Summary of density of states near the Fermi level, change in volume per atom and distance to the site's neighbours for zinc-doped crystals

Calculations with PBEsol in Quantum ESPRESSO 7.5 gave the density of states near the Fermi level, change in volume per atom and distance to the site's neighbours listed here for 9 zinc-doped crystals.

| crystal | crystal structure | defect | DOS within 0.4 eV of the Fermi level (states/eV per atom) | change in volume (%) | mean distance to neighbours (Å) |
|---|---|---|---|---|---|
| Pt | fcc | Zn-doped, cell of 27 atoms | 1.33 | -0.5 | 2.736 |
| Mo | bcc | Zn-doped, cell of 32 atoms | 0.64 | -0.3 | 2.741 |
| Al10WMo | P312 | Zn-doped, cell of 36 atoms | 0.21 | -0.1 | 2.771 |
| Nb2AlC | P6_3/mmc | Zn-doped, cell of 32 atoms | 0.37 | -0.1 | 2.970 |
| Cu | fcc | Zn-doped, cell of 27 atoms | 0.31 | 0.6 | 2.531 |
| CuSn | NiAs type | Zn-doped, cell of 32 atoms | 0.32 | 0.9 | 2.698 |
| ZrCuSiP | P4/nmm | Zn-doped, cell of 32 atoms | 0.24 | 1.0 | 2.480 |
| Al2Cu | antifluorite | Zn-doped, cell of 24 atoms | 0.27 | 1.1 | 2.548 |
| Ni2B | I4/mcm | Zn-doped, cell of 24 atoms | 0.54 | 1.3 | 2.477 |

As a tendency, crystals with a larger distance to the site's neighbours showed a smaller change in volume per atom. This did not hold for Zn-doped Nb2AlC and Zn-doped Pt. Zn-doped Nb2AlC had a larger distance to the site's neighbours (2.970 Å, against 2.736 Å for Zn-doped Pt), and yet its change in volume per atom was larger: -0.1 % against -0.5 %. For change in volume per atom, the extremes were Zn-doped Ni2B at 1.3 % and Zn-doped Pt at -0.5 %.